The table lists the distance to the site's neighbours and maximum gap near the Fermi level of 13 point defects in crystals that contain oxygen, calculated with PBEsol in Quantum ESPRESSO.

```
crystal     crystal structure                                          defect  mean distance to neighbours (Å)  max. gap near the Fermi level (eV)
K2O              antifluorite                      Cl-doped, cell of 24 atoms                             3.08                               1.392
W3MoO12                  Amm2                      Cl-doped, cell of 32 atoms                             2.29                               0.470
SiO2                   P3_221                       N-doped, cell of 27 atoms                             1.71                               4.069
Ba2ZrHfO6              P4/mmm                      Cl-doped, cell of 30 atoms                             2.47                               3.142
BaAlBO3F2               P-62c                      Sr-doped, cell of 48 atoms                             2.81                               6.209
GeO2                 I4_1/amd                       N-doped, cell of 30 atoms                             1.92                               1.104
ZrTi2Pb3O9                 Pm                      In-doped, cell of 30 atoms                             2.16                               2.348
CsHSO4                 P2_1/c                       F-doped, cell of 28 atoms                             1.71                               3.339
Ti3GeO8                  P2/m                                         12.5% H                             2.05                               1.769
MgZn4O5                 I-4m2                                        12.5% Al                             1.80                               0.804
GaInO3                    R3c                                          25% Mo                             2.10                               2.125
ZnO                      Imm2  25% N, −4.5% biaxial strain in the (110) plane                             1.91                               0.782
TiO2                   P6_222                                         16.7% N                             1.88                               2.087
```

Compared across the table, distance to the site's neighbours and maximum gap near the Fermi level follow no evident pattern. Sr-doped BaAlBO3F2 has the largest maximum gap near the Fermi level (6.209 eV) and Cl-doped W3MoO12 the smallest maximum gap near the Fermi level (0.470 eV).